For 6 crystals of space group P-3m1, the cohesive energies below were calculated with LDA in the unnamed code. The mean atomic mass is not a calculated result. It follows from the formula.

```
crystal  cohesive energy (eV/atom)  mean atomic mass (u)
WSeS                          6.63                    98
TaSe2                         6.37                   113
MoS2                          6.28                    53
TiS2                          6.13                    37
MoSeS                         6.02                    69
MgO2H2                        4.88                    12
```

The cohesive energy ranges from 4.88 eV/atom for MgO2H2 to 6.63 eV/atom for WSeS. Crystals with a higher cohesive energy mostly have a higher mean atomic mass. Compare WSeS and TaSe2: WSeS has the higher cohesive energy (6.63 eV/atom, 6.37 eV/atom), but the lower mean atomic mass (98 u, 113 u). Split the table: 3 crystals contain selenium, with a mean cohesive energy of 6.34 eV/atom. The others average 5.76 eV/atom.